**Calculated band gaps for crystals that contain nitrogen**

Calculations with PBE in SIESTA provide the band gaps of 16 crystals that contain nitrogen, which are given in the table below. The calculations use structures that had previously been relaxed with PBEsol. The mean atomic mass is not a result of the calculations. It follows directly from the chemical formula.

| crystal | structure | band gap (eV) | mean atomic mass (u) |
|---|---|---|---|
| Li4PC2N3 | Amm2 | 2.29 | 12 |
| RbGaH8N4 | P4/n | 3.28 | 16 |
| AlN | zinc blende | 3.30 | 20 |
| YSc2Al2N5 | R3m | 0.29 | 30 |
| Sc3AlGa2N6 | Cm | 1.07 | 32 |
| Sc4InN5 | R-3m | 0.45 | 36 |
| Sc5AlIn2N8 | P2 | 1.31 | 37 |
| Zr2SiN4 | Pm | 1.94 | 38 |
| TiNbN2 | P-6m2 | 0.00 | 42 |
| ZrCrCN | Cm | 0.00 | 42 |
| YGa7N8 | Cmmm | 0.00 | 43 |
| B8Sb3As4N | P3m1 | 0.00 | 48 |
| CaCd2N2 | I4/mmm | 0.00 | 59 |
| ZrHfCN | P4/mmm | 0.00 | 74 |
| Lu3InN4 | I4/mmm | 0.60 | 87 |
| Ta4Nb2CN2 | P1 | 0.00 | 106 |

The band gap and the mean atomic mass tend to move in opposite directions: where the band gap is larger, the mean atomic mass is usually lower. Lu3InN4 and TiNbN2 form an exception: with band gap values of 0.60 eV and 0.00 eV, the mean atomic mass of Lu3InN4 (87 u) is higher than that of TiNbN2 (42 u).